### Density and lattice parameter a of crystals of the Cu3Au type, calculated values

For this sheet I ran PBEsol+D3(BJ) calculations in VASP 6.6.1 on 10 crystals of the Cu3Au type. The table gives the resulting density and lattice parameter a. The column of mean atomic mass needs no calculation, since the formula determines it.

| crystal | density (g/cm³) | a (Å) | mean atomic mass (u) |
|---|---|---|---|
| AlNi3 | 8.0 | 3.483 | 50.8 |
| Sn3Se | 7.5 | 4.584 | 108.8 |
| InSb3 | 7.9 | 4.649 | 120.0 |
| Rh3Ir | 15.6 | 3.763 | 125.2 |
| ScRu3 | 10.2 | 3.843 | 87.0 |
| BaPb3 | 10.5 | 4.940 | 189.7 |
| In3As | 7.6 | 4.505 | 104.8 |
| ScAl3 | 3.2 | 4.021 | 31.5 |
| Ga3Se | 6.3 | 4.226 | 72.0 |
| In3Bi | 8.8 | 4.716 | 138.4 |

Crystals with a higher mean atomic mass mostly have a larger lattice parameter a as well. One counterexample is Rh3Ir compared with In3As. Its mean atomic mass is higher (125.2 u versus 104.8 u), while its lattice parameter a is smaller (3.763 Å versus 4.505 Å). The lattice parameter a is largest for BaPb3, with 4.940 Å, and smallest for AlNi3, with 3.483 Å.